**Elastic constant C44 and bulk modulus, crystals of three elements**

Listed below are 10 crystals of three elements. Their elastic constant C44 and bulk modulus were calculated in UPET with PET-OMAD-S.

\begin{tabular}{lrrr}
\hline
crystal & structure & C44 (GPa) & bulk modulus (GPa) \\
\hline
VAuO2 & R-3m & 0.7 & 59.5 \\
In2PdSi2 & P-3m1 & 11.2 & 68.3 \\
Rb2SnI6 & Fm-3m & 7.9 & 11.9 \\
ZnSiN2 & P-6m2 & 134.6 & 210.6 \\
CsLaS2 & R-3m & 19.9 & 38.7 \\
Ti2TaAl5 & P4/mmm & 89.4 & 112.3 \\
ReMoO6 & P6/mmm & 55.6 & 177.3 \\
TaMoN2 & P-3m1 & 261.0 & 336.7 \\
YGa2N3 & I-4m2 & 13.1 & 147.8 \\
TaNbSi2 & R-3m & 101.7 & 160.3 \\
\hline
\end{tabular}

TaMoN2 has the highest bulk modulus (336.7 GPa), and Rb2SnI6 has the lowest bulk modulus (11.9 GPa). Mostly, a crystal with a higher elastic constant C44 also has a higher bulk modulus.

Against the trend, CsLaS2 has a higher elastic constant C44 than In2PdSi2, 19.9 GPa against 11.2 GPa, while its bulk modulus of 38.7 GPa is lower than the 68.3 GPa of In2PdSi2. 3 crystals contain nitrogen. Their mean bulk modulus is 231.7 GPa, that of the others 89.8 GPa.